Crystals of three elements: volume per atom and density

The following table gives volume per atom and density for 7 crystals of three elements. The values were obtained from PET-OMAD-S calculations performed with UPET. The mean atomic mass is not a calculated result but follows directly from the chemical formula.

```
crystal    structure  mean atomic mass (u)  volume per atom (Å³)  density (g/cm³)
Sc5In2N7        Immm                 39.46                 11.55              5.7
Zr8CN7         Fm-3m                 52.49                 11.90              7.3
Sc3In2N5        R-3m                 43.45                 11.71              6.2
Zn5Te3Se2       C2/m                 86.76                 21.07              6.8
Ga2InP3           R3                 57.86                 21.82              4.4
Hf3SiO8         C2/m                 57.63                 11.13              8.6
Al2SbAs       P4/mmm                 62.66                 20.67              5.0
```

- In terms of volume per atom, Ga2InP3 (21.82 Å³) and Hf3SiO8 (11.13 Å³) mark the two ends of the range.
- A higher mean atomic mass is, for the most part, accompanied by a larger volume per atom.
- The tendency does not hold for Hf3SiO8 compared with Sc3In2N5. Although the mean atomic mass of Hf3SiO8 is higher, 57.63 u as opposed to 43.45 u, its volume per atom of 11.13 Å³ is smaller than the 11.71 Å³ of Sc3In2N5.
- For the 3 crystals that contain nitrogen, the volume per atom averages 11.72 Å³. The remaining crystals average 18.67 Å³.